Here are 10 point defects in crystals that contain ruthenium with their change in volume per atom, density of states near the Fermi level and distance to the site's neighbours. The values were calculated with PBEsol, using VASP.

```
crystal	crystal structure	defect	change in volume (%)	DOS within 0.4 eV of the Fermi level (states/eV per atom)	mean distance to neighbours (Å)
NbAl2Ru	I-4m2	Ag-doped, cell of 32 atoms	1.2	0.6	2.81
Al10Cu4Ru	R-3m	10% Cd	2.5	0.3	2.59
Al2NiRu	P4/mmm	25% Pd	0.4	0.3	2.73
TiTaRu2	P4/mmm	Zr-doped, cell of 32 atoms	1.3	1.0	2.70
Ru	hcp	6.25% Au	1.5	0.9	2.71
ScZrNi3Ru3	P-4m2	8.33% Fe	-0.5	1.0	2.68
Rh3Ru7	P-6m2	16.7% Pt	0.6	1.0	2.73
TaCo2Ru	P4/mmm	Ni-doped, cell of 32 atoms	-0.8	1.0	2.58
PtRu5	Pmmn	5% Ni	-0.7	1.0	2.66
LaRu2Si2	I4/mmm	Ga-doped, cell of 25 atoms	0.6	0.5	2.48
```

There is no clear pattern linking the change in volume per atom to the distance to the site's neighbours in these data. Ag-doped NbAl2Ru has the largest distance to the site's neighbours in the table, at 2.81 Å. The smallest distance to the site's neighbours belongs to Ga-doped LaRu2Si2, at 2.48 Å.